## Data on crystals of three elements: shear modulus, mean nearest-neighbour distance and elastic constant C44

Calculated with MACE-MPA-0 in MACE, the shear modulus, mean nearest-neighbour distance and elastic constant C44 of 7 crystals of three elements are set out below.

```
crystal	shear modulus (GPa)	mean nearest-neighbour distance (Å)	C44 (GPa)
Ge2Sn5C3 (R3m)	12	2.221	5.8
Na5Sr2As3 (I4/mmm)	14	3.113	15.6
SrMgTe2 (R-3m)	20	3.104	23.5
Cu3AuSn4 (P-3m1)	22	2.652	28.9
ScInO3 (R-3c)	48	2.080	59.9
IrSnO4 (I4_1md)	74	2.026	82.7
VFe3N (Pm-3m)	95	2.025	88.2
```

The values of shear modulus span the interval between Ge2Sn5C3, with 12 GPa, and VFe3N, with 95 GPa. The order of the crystals by shear modulus matches their order by elastic constant C44 in every case.